**Calculated band gaps of crystals that contain lead**

The table lists the band gaps of 6 crystals that contain lead, calculated with RPBE in Quantum ESPRESSO. The geometries used here come from an earlier relaxation with PBE. The mean atomic mass is not a calculated result. It follows from the chemical formula.

```
crystal     structure  mean atomic mass (u)  band gap (eV)
Sc2HfPbO6      Pmn2_1                  57.2            3.2
BaTiSnPbO6      F-43m                  60.7            2.8
Ba2Zn3PbO6         C2                  64.5            2.6
BaSrHfPbO6      F-43m                  70.7            2.2
ScTaPb2O6       Fm-3m                  73.6            2.7
GePb3S4        P4/mmm                 102.8            0.4
```

The band gap ranges from 0.4 eV for GePb3S4 to 3.2 eV for Sc2HfPbO6. Sorting by band gap shows a tendency: a larger band gap is usually paired with a lower mean atomic mass. ScTaPb2O6 departs from the tendency relative to Ba2Zn3PbO6: a larger band gap (2.7 eV against 2.6 eV) with a higher mean atomic mass (73.6 u against 64.5 u).